**Table of effective electron mass and mean nearest-neighbour distance for crystals of space group Cm**

The data set covers 11 crystals of space group Cm. Their effective electron mass and mean nearest-neighbour distance are computed values, from rev-vdW-DF2 calculations run in VASP 6.6.1.

| crystal | electron mass (mₑ) | mean nearest-neighbour distance (Å) |
|---|---|---|
| In4Se3S | 0.071 | 2.626 |
| PtSn2Se5S | 0.503 | 2.586 |
| In5BiS9 | 0.443 | 2.580 |
| BiSb3S6 | 0.238 | 2.555 |
| ZnPbSe2 | 0.153 | 2.537 |
| Sn8TeO7 | 0.677 | 2.192 |
| Zn5Ge3O8 | 0.175 | 1.988 |
| Li7AgO4 | 0.644 | 1.970 |
| MgGeO2 | 0.844 | 1.960 |
| GaB3AsN3 | 0.795 | 1.571 |
| InB5N6 | 0.640 | 1.513 |

Of the crystals listed, InB5N6 has the smallest mean nearest-neighbour distance (1.513 Å) and In4Se3S the largest (2.626 Å). As a rule, though not without exception, a larger effective electron mass is accompanied by a smaller mean nearest-neighbour distance in this set. One counter-example is PtSn2Se5S, whose effective electron mass of 0.503 mₑ is larger than the 0.153 mₑ of ZnPbSe2. Even so, its mean nearest-neighbour distance is larger, at 2.586 Å compared with 2.537 Å.